The following table reports calculated density and formation energy for 20 crystals of space group I-42d. The calculations were made with PET-OMAD-S, and UPET was used throughout.

| crystal | density (g/cm³) | formation energy (eV/atom) |
|---|---|---|
| CuAsN2 | 6.19 | 0.4004 |
| BSi2Sb | 4.32 | 0.1116 |
| CuSnP2 | 4.89 | -0.0099 |
| CuGeP2 | 4.49 | -0.0541 |
| BSi2As | 3.66 | -0.0716 |
| CdSiAs2 | 5.08 | -0.0973 |
| GaAlSb2 | 4.90 | -0.1183 |
| ZnGeAs2 | 5.33 | -0.1284 |
| In2SbAs | 5.66 | -0.1296 |
| AgPN2 | 6.35 | -0.1627 |
| Si2BP | 2.70 | -0.1919 |
| AgInTe2 | 5.98 | -0.2100 |
| GaAgTe2 | 5.99 | -0.2126 |
| AgBS2 | 4.84 | -0.2957 |
| InCuSe2 | 5.80 | -0.4025 |
| AlAuSe2 | 6.64 | -0.4205 |
| Be2TeSe | 4.82 | -0.5578 |
| AlAgSe2 | 5.05 | -0.5682 |
| Zn2SeS | 4.84 | -0.7461 |
| NaInS2 | 3.19 | -0.8633 |

The values of the formation energy and those of the density vary independently of one another, as far as this table shows.